The formation energy, band gap, density and lattice parameter a given here for 7 crystals of space group P-43m that contain bromine were calculated, with LDA as the method and VASP as the code.

| crystal | formation energy (eV/atom) | band gap (eV) | density (g/cm³) | a (Å) |
|---|---|---|---|---|
| Ca4GeBr4 | -1.546 | 0.3 | 3.10 | 6.67 |
| Ca4SiBr4 | -1.480 | 0.4 | 2.84 | 6.67 |
| Ca4SiIBr3 | -1.353 | 0.4 | 2.92 | 6.81 |
| Ca4SiI3Br | -1.219 | 0.5 | 3.17 | 6.98 |
| Mg4GeBr4 | -0.923 | 0.6 | 3.21 | 6.33 |
| SiPb4IBr3 | -0.169 | 0.0 | 5.92 | 7.00 |
| Zn4SiIBr3 | -0.134 | 0.0 | 4.45 | 6.26 |

SiPb4IBr3 has the largest lattice parameter a in the table, 7.00 Å, and Zn4SiIBr3 the smallest, 6.26 Å. The lattice parameter a does not follow the formation energy in any clear way in this set.

Whether all of these crystals can be made is not something these calculations answer. Some of them exist only on paper.